For a first look at films that contain cadmium, the table shows the mean nearest-neighbour distance and surface energy of 12 of them, as calculated with PET-MAD-S 1.6+D3(BJ) in UPET 0.3.1.

| crystal | crystal structure | film | mean nearest-neighbour distance (Å) | surface energy (J/m²) |
|---|---|---|---|---|
| ZnCdSb3I(010) | Cc | 15.0 Å | 2.732 | 0.72 |
| CaCd2As2(11-20) | P-3m1 | 4.4 Å | 2.696 | 0.85 |
| ZnCd2Te3(010) | Imm2 | 13.5 Å | 2.687 | 0.41 |
| ZnCd4Te4Se(100) | I-4m2 | 4.5 Å | 2.656 | 0.36 |
| CdHg4TeSe4(010) | Imm2 | 9.0 Å | 2.620 | 0.32 |
| Cd5Se2S3(010) | Cm | 6.3 Å | 2.507 | 0.57 |
| Cd4SeS3(010) | Cm | 8.5 Å | 2.494 | 0.50 |
| CdS(110) | zinc blende | 12.6 Å | 2.487 | 0.58 |
| CdHgS2(100) | Pmn2_1 | 4.2 Å | 2.453 | 0.39 |
| Zn4CdSe5(11-20) | R3m | 4.0 Å | 2.390 | 0.46 |
| CdZnS2(11-20) | P3m1 | 3.9 Å | 2.304 | 0.48 |
| ScInCdO4(11-20) | R3m | 8.5 Å | 2.079 | 1.31 |

Knowing the mean nearest-neighbour distance of a crystal here does not tell you much about its surface energy. CaCd2As2(11-20) and ZnCd2Te3(010) are close in mean nearest-neighbour distance, 2.696 Å against 2.687 Å, yet they differ clearly in surface energy, 0.85 J/m² against 0.41 J/m².